The volume per atom and formation energy of crystals that contain nickel

What follows is a table of 14 crystals that contain nickel with their volume per atom and formation energy, each value calculated with PBE in VASP.

```
crystal	structure	volume per atom (Å³)	formation energy (eV/atom)
LuNi4C4	P4_2/n	10.13	0.12
Co5NiPd	Cm	11.59	0.05
In3Ni9C	P4/mmm	12.60	-0.07
TmNi10Mo2	Immm	12.59	-0.16
Zn5Ni8B4	Cmmm	10.38	-0.20
TiNiSi4	Amm2	13.53	-0.20
Ta2GaNi2	P4/mbm	14.63	-0.24
Sm2Zn3Ni9	C222	13.82	-0.25
TmAlIn3Ni	I4mm	21.18	-0.28
AlNi2Sb	Pmn2_1	14.94	-0.32
Tb2Ga12Ni	P4/nbm	18.58	-0.37
Ni2Ir3Si10	I4/mmm	14.71	-0.46
Er3Al2Ni6	Im-3m	15.75	-0.59
Ta5Ni4Si4	I4/m	13.96	-0.63
```

No crystal in the table has a formation energy above that of LuNi4C4, which is 0.12 eV/atom, or below that of Ta5Ni4Si4, which is −0.63 eV/atom. The volume per atom and the formation energy broadly run against each other here, so that a larger volume per atom usually comes with a lower formation energy. TmAlIn3Ni and Ta5Ni4Si4 go against the trend. With a volume per atom of 21.18 Å³, TmAlIn3Ni lies above Ta5Ni4Si4 at 13.96 Å³, while its formation energy is higher, at −0.28 eV/atom against −0.63 eV/atom.

The volumes from PBE are usually slightly larger than measured ones, and the densities correspondingly slightly too low.